For 17 crystals that contain copper we have calculated the mean nearest-neighbour distance and density with PET-OMat-S, and the runs were done in UPET 0.3.1. The results are tabulated below. The column of mean atomic mass comes from the chemical formula, not from the calculations.

| crystal | mean atomic mass (u) | mean nearest-neighbour distance (Å) | density (g/cm³) |
|---|---|---|---|
| Al6CoCu2Ag (P3m1) | 46 | 2.44 | 5.0 |
| Co2NiCuPt2 (Pmm2) | 105 | 2.58 | 13.7 |
| RbScCuN2 (P-4m2) | 44 | 2.29 | 3.9 |
| Co2NiCuSn2 (Immm) | 80 | 2.55 | 9.0 |
| NaCu4S3 (P4/mmm) | 47 | 2.44 | 4.7 |
| Co6CuPd (Pmm2) | 65 | 2.47 | 9.4 |
| GaCuSe2 (P3m1) | 73 | 2.41 | 5.3 |
| RbAlCuN2 (P-4m2) | 41 | 2.19 | 4.0 |
| CuAgPt (half-Heusler) | 122 | 2.55 | 11.9 |
| In7Ni4Cu3 (P3m1) | 88 | 2.71 | 7.2 |
| NbCu (CsCl type) | 78 | 2.71 | 8.5 |
| Y2CuO4 (I4/mmm) | 44 | 2.12 | 5.8 |
| NiCuAu2Sn2 (Immm) | 126 | 2.70 | 11.4 |
| Al2Cu3Ag3 (R-3m) | 71 | 2.61 | 8.0 |
| Ti2Ta2Cu5Ag (P4mm) | 88 | 2.65 | 9.9 |
| Cu2HgSiSe4 (I-4) | 84 | 2.41 | 6.0 |
| Na3CuI4 (R-3m) | 80 | 3.12 | 4.2 |

The largest mean nearest-neighbour distance in the table belongs to Na3CuI4 (3.12 Å), and the smallest to Y2CuO4 (2.12 Å). On the whole, crystals with a larger mean nearest-neighbour distance also have a higher mean atomic mass. The tendency is not without exceptions. Compare NbCu and CuAgPt. Although NbCu has the larger mean nearest-neighbour distance (2.71 Å, with 2.55 Å for CuAgPt), its mean atomic mass is lower, at 78 u against 122 u.